## Computed formation energy and volume per atom of crystals that contain phosphorus

Below are formation energy and volume per atom of 10 crystals that contain phosphorus, calculated with PBEsol using VASP. The column of mean atomic mass is taken from the formulas alone.

| crystal | structure | formation energy (eV/atom) | mean atomic mass (u) | volume per atom (Å³) |
|---|---|---|---|---|
| Li4CdP2 | R-3m | -0.5148 | 28.87 | 18.658 |
| Cu2P2Se7 | C2/m | 0.0987 | 67.44 | 22.957 |
| Ru2SiP | Pmc2_1 | -0.6659 | 65.30 | 13.109 |
| In2B4P3N3 | Cm | -0.1303 | 33.99 | 11.693 |
| Y3Sc3FeP2 | Amm2 | -0.7497 | 57.71 | 20.239 |
| Y2BiP3 | P-6m2 | -0.8540 | 79.95 | 23.470 |
| Al3GaBi2SbP | Cm | -0.0677 | 90.17 | 27.838 |
| Y3Sb2P | Immm | -1.3108 | 90.20 | 26.333 |
| BiP6 | C2/m | 0.1513 | 56.40 | 18.482 |
| In5AsP3N | Imm2 | -0.0799 | 75.60 | 23.567 |

Volume per atom ranges from 11.693 Å³ for In2B4P3N3 up to 27.838 Å³ for Al3GaBi2SbP. Crystals with a larger volume per atom mostly have a higher mean atomic mass as well. The trend does not hold for Li4CdP2 and Ru2SiP. Although the volume per atom of Li4CdP2 is larger (18.658 Å³ versus 13.109 Å³), its mean atomic mass is lower (28.87 u versus 65.30 u). Li4CdP2 and BiP6 have nearly the same volume per atom, 18.658 Å³ and 18.482 Å³, but clearly different mean atomic masses, 28.87 u and 56.40 u.